We consider here 8 crystals of space group I4/mmm, whose transverse speed of sound and Grüneisen parameter were computed with PET-OMAD-S in UPET and are listed in the table that follows.

| crystal | transverse speed of sound (km/s) | Grüneisen parameter at 300 K |
|---|---|---|
| SrAg2Ge2 | 2.1 | 2.245 |
| CaPd2Si2 | 2.6 | 2.099 |
| LaNi2B2C | 2.7 | 2.214 |
| CaRu2As2 | 2.8 | 1.800 |
| LaNi2Si2 | 3.0 | 1.782 |
| HfTi2N3 | 4.2 | 1.604 |
| Sc2InN3 | 4.6 | 1.963 |
| MoSi2 | 5.0 | 1.651 |

A higher transverse speed of sound tends to go with a smaller Grüneisen parameter in this table. Compare Sc2InN3 with LaNi2Si2: the transverse speed of sound is higher for Sc2InN3 (4.6 km/s, against 3.0 km/s), whereas the Grüneisen parameter is larger (1.963, against 1.782). No crystal in the table exceeds MoSi2 in transverse speed of sound (5.0 km/s), and none falls below SrAg2Ge2 (2.1 km/s).